Here we look at 9 crystals that contain germanium. For each one, the table gives the mean nearest-neighbour distance and estimated Vickers hardness, calculated with PET-OMAD-S using UPET.

\begin{tabular}{lrrr}
\hline
crystal & structure & mean nearest-neighbour distance (Å) & estimated Vickers hardness (GPa) \\
\hline
SiGe2C & P-4m2 & 2.14 & 9.90 \\
Ge2C & I4\_1/amd & 2.04 & 9.38 \\
Si7Ge & Pm & 2.35 & 7.25 \\
Si2Ge3C & Cm & 2.12 & 6.73 \\
SiGe2 & C2/m & 2.38 & 6.57 \\
Si7Ge8Sn & P-4m2 & 2.42 & 6.16 \\
Si4Ge5Sn & I-4m2 & 2.43 & 5.58 \\
Ge5Sn & I-4m2 & 2.50 & 4.68 \\
GeSn3 & P2/m & 2.67 & 2.87 \\
\hline
\end{tabular}

In this table, a larger mean nearest-neighbour distance mostly comes with a lower estimated Vickers hardness. We should read this as a tendency, since not every pair of crystals follows it. One exception is given by SiGe2C and Ge2C, with values of mean nearest-neighbour distance of 2.14 Å and 2.04 Å and values of estimated Vickers hardness of 9.90 GPa and 9.38 GPa. Here the crystal with the larger mean nearest-neighbour distance, SiGe2C, has the higher estimated Vickers hardness. SiGe2C and Si2Ge3C have nearly the same mean nearest-neighbour distance, 2.14 Å and 2.12 Å, but their estimated Vickers hardness differs clearly: 9.90 GPa against 6.73 GPa. Of all the crystals in the table, GeSn3 has the largest mean nearest-neighbour distance, at 2.67 Å, and Ge2C has the smallest mean nearest-neighbour distance, at 2.04 Å.